Calculated elastic constant C11, Young's modulus and density are tabulated for 7 crystals that contain indium. Calculations were done with PBE in VASP.

```
crystal      structure  C11 (GPa)  Young's modulus (GPa)  density (g/cm³)
AlGaInP3          P3m1     132.82                    104            3.721
Al2In3SbAs4        R3m      73.64                     48            4.800
AlIn2SbAs2       I-4m2      88.49                     65            4.961
In2CO             P3m1     149.76                     88            6.262
InBi          wurtzite      50.22                     35            6.695
YInN2         I4_1/amd     240.62                    226            6.883
AlInHgO4           R3m     193.22                     63            7.450
```

A tendency is seen: as the elastic constant C11 rises, the Young's modulus mostly rises with it. Compare AlInHgO4 (elastic constant C11 193.22 GPa, Young's modulus 63 GPa) with AlGaInP3 (elastic constant C11 132.82 GPa, Young's modulus 104 GPa). AlInHgO4 has the higher elastic constant C11, yet the lower Young's modulus. At 226 GPa, the Young's modulus of YInN2 is the highest in the table. The lowest is that of InBi, at 35 GPa.